# Crystals of space group P6/mmm: calculated formation energy and volume per atom

The following table summarizes calculated formation energy and volume per atom for 7 crystals of space group P6/mmm. The calculations employed PBE as implemented in GPAW. Values of the mean atomic mass follow from the formula of each crystal and are not calculation results.

| crystal | formation energy (eV/atom) | mean atomic mass (u) | volume per atom (Å³) |
|---|---|---|---|
| KAs4IO6 | -1.270 | 47 | 19.962 |
| Al2Mo | -0.136 | 50 | 15.242 |
| CaZn5 | -0.220 | 61 | 17.768 |
| LuCo3B2 | -0.513 | 62 | 10.680 |
| HfCo3B2 | -0.577 | 63 | 10.287 |
| LaPd2Si3 | -0.625 | 73 | 17.604 |
| Pb2Bi | 0.102 | 208 | 31.822 |

Of all entries, Pb2Bi shows the largest volume per atom, 31.822 Å³, whereas the volume per atom of HfCo3B2, 10.287 Å³, is the smallest. For the crystals listed, the formation energy shows no evident dependence on the volume per atom.